The table covers 8 crystals that contain lead. Its columns give the shear modulus and formation energy. Every value comes from a calculation with SevenNet-l3i5 in SevenNet 0.13.0.

```
crystal                    shear modulus (GPa)  formation energy (eV/atom)
Mg14SiPb (Amm2)                           9.14                       0.032
ScTaPb2O6 (Amm2)                         41.36                      -2.354
CdFeIrPb (P4mm)                          17.26                       0.477
Th3Pb2 (P4/mbm)                          21.18                      -0.273
Pb2SeS (C2/m)                            22.76                      -0.551
KPbCl3 (cubic perovskite)                 8.48                      -1.467
NbAlPb2O6 (Fm-3m)                        78.25                      -2.090
TiPbTeO2 (P4mm)                          21.54                      -1.659
```

The shear modulus tends to fall as the formation energy rises. It is mostly lower where the formation energy is higher. CdFeIrPb and KPbCl3 break the tendency. With 0.477 eV/atom, the formation energy of CdFeIrPb is higher than the -1.467 eV/atom of KPbCl3. Its shear modulus, 17.26 GPa, is higher than the 8.48 GPa of KPbCl3. The mean shear modulus is 47.05 GPa for the 3 crystals that contain oxygen. It is 15.76 GPa for the remaining ones.

Calculations of this kind do not show whether all these crystals can be made. Some exist only on paper.